Listed are 14 point defects in crystals that contain tin with their distance to the site's neighbours and change in volume per atom, as calculated in VASP 6.6.1 with PBE.

\begin{tabular}{lrrrr}
\hline
crystal & crystal structure & defect & mean distance to neighbours (Å) & change in volume (\%) \\
\hline
GeSnTeS & R3m & 14.3\% P & 2.7932 & -0.7 \\
AlCuSn2O6 & R3 & Zn-doped, cell of 40 atoms & 2.1364 & 1.3 \\
Ge5Sn3 & P3m1 & 16.7\% In & 2.6743 & 0.0 \\
ZnSnAs2 & I-42d & 6.25\% S & 2.5844 & 0.2 \\
Si7SnC8 & Pm & 6.25\% N & 1.9320 & -0.6 \\
HfSnS4 & Imma & I-doped, cell of 24 atoms & 3.0486 & 3.8 \\
Si2Ge2SnC & P3m1 & 25\% Ga & 2.0068 & -2.7 \\
Si7Sn & R3m & In-doped, cell of 32 atoms & 2.5454 & -0.3 \\
SiSn & Pmm2 & 12.5\% As & 2.6113 & -2.0 \\
Sn4Pb2Se3S3 & Pm & 12.5\% Sb & 2.9306 & -0.6 \\
SiGe2Sn & P3m1 & Ga-doped, cell of 36 atoms & 2.5298 & 0.2 \\
Si3Ge4Sn & Pmm2 & 12.5\% As & 2.5882 & 0.7 \\
Si6SnC & P-42m & 16.7\% In & 2.5909 & 7.4 \\
Ta3Sn & Pm-3n & Zr-doped, cell of 32 atoms & 3.1281 & 0.7 \\
\hline
\end{tabular}

The data gave no sign of a clear link between change in volume per atom and distance to the site's neighbours. Of the crystals listed, Si6SnC with 16.7% In had the largest change in volume per atom, 7.4 %, and Si2Ge2SnC with 25% Ga the smallest change in volume per atom, −2.7 %.